For this report I calculated the lattice parameters a of 6 crystals of space group P4mm that contain palladium, using LDA in SIESTA 5.4.2, and the results are gathered in the table below. Unlike the other columns, the mean atomic mass comes straight from the formula rather than from the calculations.

```
crystal,a (Å),mean atomic mass (u)
Ag3Au2Pd3,3.9467,130
BaPd2SeC,3.8367,88
V3InCu3Pd,3.8197,71
MgV3Cu3Pd,3.7226,59
V3ZnCu3Pd,3.6623,64
CoPdSiGe,3.2093,67
```

Broadly speaking, the mean atomic mass and the lattice parameter a rise together, though there are some exceptions. CoPdSiGe and MgV3Cu3Pd are a case where the tendency fails, since CoPdSiGe has the higher mean atomic mass (67 u compared with 59 u) but a lattice parameter a that is smaller (3.2093 Å compared with 3.7226 Å). Of the crystals in the table, Ag3Au2Pd3 has the largest lattice parameter a (3.9467 Å) and CoPdSiGe has the smallest lattice parameter a (3.2093 Å).